The net spin moment per atom and Fermi velocity of 9 crystals that contain nickel are shown below. They were computed with VASP 6.6.1 at the rSCAN level. Structure relaxation was done earlier, with PBEsol. The mean atomic mass was not computed in the calculations. It is derived from the formula.

```json
[
  {"crystal": "NiCu2Ag", "structure": "R-3m", "net moment per atom (μB)": 0.073, "mean atomic mass (u)": 73.4, "mean Fermi velocity (×10⁵ m/s)": 6.115},
  {"crystal": "MnNi", "structure": "CsCl type", "net moment per atom (μB)": 2.343, "mean atomic mass (u)": 56.8, "mean Fermi velocity (×10⁵ m/s)": 4.570},
  {"crystal": "FeNiPt2", "structure": "P4/mmm", "net moment per atom (μB)": 1.267, "mean atomic mass (u)": 126.2, "mean Fermi velocity (×10⁵ m/s)": 4.387},
  {"crystal": "Ni2PdPt", "structure": "Pmmm", "net moment per atom (μB)": 0.602, "mean atomic mass (u)": 104.7, "mean Fermi velocity (×10⁵ m/s)": 3.066},
  {"crystal": "MnFeNiPt", "structure": "P4mm", "net moment per atom (μB)": 2.047, "mean atomic mass (u)": 91.1, "mean Fermi velocity (×10⁵ m/s)": 3.028},
  {"crystal": "Co2NiRu", "structure": "Cm", "net moment per atom (μB)": 1.242, "mean atomic mass (u)": 69.4, "mean Fermi velocity (×10⁵ m/s)": 2.814},
  {"crystal": "FeCoNi2", "structure": "F-43m", "net moment per atom (μB)": 1.481, "mean atomic mass (u)": 58.0, "mean Fermi velocity (×10⁵ m/s)": 2.790},
  {"crystal": "NiCu", "structure": "Pmmn", "net moment per atom (μB)": 0.201, "mean atomic mass (u)": 61.1, "mean Fermi velocity (×10⁵ m/s)": 2.615},
  {"crystal": "NiCu", "structure": "CsCl type", "net moment per atom (μB)": 0.128, "mean atomic mass (u)": 61.1, "mean Fermi velocity (×10⁵ m/s)": 1.951}
]
```

The net spin moment per atom ranges from 0.073 μB for NiCu2Ag to 2.343 μB for MnNi. The mean atomic mass does not follow the net spin moment per atom in any clear way here.